Values of mean nearest-neighbour distance, density and band gap calculated for crystals of four elements

The mean nearest-neighbour distance, density and band gap reported here for 20 crystals of four elements are calculated values. They were obtained with SIESTA 5.4.2, using PBE+D3. The column for the mean atomic mass contains no calculated results, since this quantity is determined by the formula.

```
crystal      structure  mean nearest-neighbour distance (Å)  density (g/cm³)  band gap (eV)  mean atomic mass (u)
Cs2AgSbI6       P4/mmm                                 3.24            4.667          0.000                   126
ZnCu2GeTe4       I-42m                                 2.58            5.873          0.000                    97
Cd5SnSe4S2        P3m1                                 2.62            5.155          0.787                    88
Ga3In5Se5S3         Pm                                 2.53            4.847          0.463                    80
Ga2In3AsP4         R3m                                 2.47            4.585          0.410                    68
Cs3RbGa4S8          C2                                 2.65            3.366          3.087                    64
Ba2Sr3CdO6        Pmm2                                 2.53            5.798          1.794                    62
CsRbGa2S4           C2                                 2.63            3.275          3.037                    61
RbNaHI            P4mm                                 2.67            2.903          3.499                    59
CsRb3Ga4S8          C2                                 2.62            3.185          3.013                    58
AlGaIn2N4           Pm                                 1.99            5.891          0.816                    48
BaCaCl2F2          R3m                                 2.58            3.372          5.965                    48
CsRb3Na2O6        Pmm2                                 2.11            3.563          1.185                    44
Al2GaAsP2        I-4m2                                 2.40            3.334          1.582                    43
AlGaIn2O6           R3                                 1.98            6.392          1.851                    42
Zn2SiSnN4           Pc                                 1.90            5.702          1.316                    42
MgZnCdO3          P3m1                                 2.02            5.097          0.573                    42
MgZn2CdO4           Cm                                 2.02            5.181          0.821                    41
Li4CS6O           P31m                                 2.05            2.227          0.000                    21
KNaH2O2             Pm                                 1.47            2.043          2.944                    16
```

Where the mean nearest-neighbour distance is larger, the mean atomic mass is mostly higher too. This trend is not followed by RbNaHI and ZnCu2GeTe4. For RbNaHI, the mean nearest-neighbour distance is 2.67 Å and the mean atomic mass is 59 u, while for ZnCu2GeTe4 they are 2.58 Å and 97 u. Thus the mean nearest-neighbour distance of RbNaHI is larger, but its mean atomic mass is lower. Another deviation is observed for CsRb3Ga4S8 and Ga2In3AsP4. The larger mean nearest-neighbour distance is obtained for CsRb3Ga4S8 (2.62 Å, against 2.47 Å for Ga2In3AsP4), but the mean atomic mass of CsRb3Ga4S8, 58 u, is lower than the value of 68 u obtained for Ga2In3AsP4. Of the crystals listed, Cs2AgSbI6 has the largest mean nearest-neighbour distance (3.24 Å) and KNaH2O2 the smallest mean nearest-neighbour distance (1.47 Å).